# A table of density of states near the Fermi level and maximum atomic spin moment for point defects in crystals that contain gadolinium

In the following table, 6 point defects in crystals that contain gadolinium are compared by their density of states near the Fermi level and maximum atomic spin moment, each value calculated with PBEsol in the unnamed plane-wave code.

| crystal | crystal structure | defect | DOS within 0.4 eV of the Fermi level (states/eV per atom) | max. spin moment of an atom (μB) |
|---|---|---|---|---|
| GdS | rock salt | Gd vacancy, cell of 31 atoms | 0.85 | 6.78 |
| GdO | zinc blende | Zr-doped, cell of 32 atoms | 1.36 | 6.82 |
| GdY5 | Amm2 | 25% Sc | 1.70 | 7.29 |
| GdSb | rock salt | Bi-doped, cell of 32 atoms | 0.35 | 6.95 |
| Gd2BiO2 | I4/mmm | 10% F | 0.31 | 6.83 |
| GdCo5 | P6/mmm | La-doped, cell of 36 atoms | 1.45 | 6.77 |

Comparing maximum atomic spin moment with density of states near the Fermi level across the table reveals no clear pattern. Among these crystals, the highest density of states near the Fermi level belongs to GdY5 with 25% Sc (1.70 states/eV per atom) and the lowest density of states near the Fermi level to Gd2BiO2 with 10% F (0.31 states/eV per atom).